The table covers 16 point defects in crystals that contain silicon. Its columns give the distance to the site's neighbours and change in volume per atom. Every value comes from a calculation with PET-OMAD-S+D3(BJ) in UPET.

| crystal | crystal structure | defect | mean distance to neighbours (Å) | change in volume (%) |
|---|---|---|---|---|
| Bi2SiO5 | Cmc2_1 | H-doped, cell of 32 atoms | 1.5073 | 0.715 |
| SiGe3O8 | Pmmm | Ga-doped, cell of 48 atoms | 1.9149 | 0.548 |
| SiGeO4 | P-42_1m | Ga-doped, cell of 24 atoms | 1.9268 | 1.128 |
| SiSnC2 | P3m1 | 25% B | 1.9767 | -1.869 |
| Li2SiO3 | Cmc2_1 | Zn-doped, cell of 36 atoms | 1.9791 | 1.960 |
| TiSiC2 | P6_3mc | 12.5% Sb | 2.0870 | 2.568 |
| SiC | P3m1 | P-doped, cell of 40 atoms | 2.1202 | 2.995 |
| GeSiC2 | P-6m2 | As-doped, cell of 36 atoms | 2.2398 | 1.970 |
| TiSi2GeN4O2 | P1 | 25% Cl | 2.2645 | 6.475 |
| Ca3SiO | Imma | 12.5% N | 2.2823 | 0.601 |
| Si7Ge6C | R3 | Ga-doped, cell of 28 atoms | 2.3788 | 0.318 |
| Si7Ge2C3 | Cm | Bi-doped, cell of 36 atoms | 2.5780 | 1.784 |
| PdPtRu2Si4 | Pm | 25% Zn | 2.5906 | 3.424 |
| RuSi | P2_13 | 25% Al | 2.6644 | 0.982 |
| MoSiSn | P3_212 | 11.1% Al | 2.6759 | -1.433 |
| Ru4Si3Ge | R3 | Al-doped, cell of 32 atoms | 2.6790 | -0.278 |

The distance to the site's neighbours ranges from 1.5073 Å for H-doped Bi2SiO5 to 2.6790 Å for Al-doped Ru4Si3Ge. Sorting by the distance to the site's neighbours does not sort the change in volume per atom in any clear way. The crystals that contain ruthenium number 3. They have a mean distance to the site's neighbours of 2.6447 Å. For the rest it is 2.1486 Å.